**Calculated values: band gaps of crystals of space group Cmmm that contain oxygen**

For 18 crystals of space group Cmmm that contain oxygen, the table gives the band gaps as calculated with HSE06 in VASP 6.6.1. The structures had been relaxed with PBEsol before these calculations. The mean atomic mass follows from the formula and is not a calculated result.

```
crystal    band gap (eV)  mean atomic mass (u)
Bi4TeSeO4            0.8                   111
Ti3SiO8              3.1                    25
W2MoO9               1.1                    51
ZrSnO4               3.8                    46
Hf3SiO8              4.4                    58
TiSiO4               2.6                    23
HfGeO4               3.4                    53
HfSiO4               3.6                    45
NbGaO4               3.0                    38
Si3GeO8              6.0                    24
KTaO3                3.6                    54
NbTlO4               2.7                    60
ZrGeO4               3.1                    38
W2SeS6O3             0.0                    57
CaPt3O6              1.1                    72
ZrSiO4               3.1                    31
ZrGe2SnO8            3.6                    40
HfSnO4               4.0                    60
```

The data show no clear connection between the band gap and the mean atomic mass.